Comparison of crystals of space group Cmmm that contain fluorine by calculated formation energy, band gap and effective electron mass

For 13 crystals of space group Cmmm that contain fluorine, the formation energy, band gap and effective electron mass were calculated with PBEsol using Quantum ESPRESSO 7.5, and the results are given in the table.

```
crystal   formation energy (eV/atom)  band gap (eV)  electron mass (mₑ)
KAl2TlF8                      −3.165            5.0               0.741
Ca2OF2                        −3.310            2.9               0.609
CaHgF4                        −2.630            2.4               0.585
CaCdF4                        −3.019            4.4               0.563
Mg3CdF8                       −3.173            4.8               0.560
Sr2OF2                        −3.242            2.8               0.539
BeCdF4                        −2.477            3.7               0.518
RbKAl2F8                      −3.364            7.0               0.510
MgZnF4                        −2.920            4.8               0.499
Na2YS2F                       −1.976            1.4               0.396
Na2YSe2F                      −1.883            1.2               0.354
Na2YTe2F                      −1.645            0.8               0.321
Pb2OF2                        −1.704            1.3               0.199
```

Crystals with a higher formation energy tend to have a smaller effective electron mass. Counter to the trend, CaHgF4 shows an effective electron mass of 0.585 mₑ, which is larger than the 0.510 mₑ found for RbKAl2F8, even though CaHgF4 has the higher formation energy (−2.630 eV/atom against −3.364 eV/atom). A mean effective electron mass of 0.357 mₑ is obtained for the 3 crystals that contain sodium, and one of 0.532 mₑ for the rest.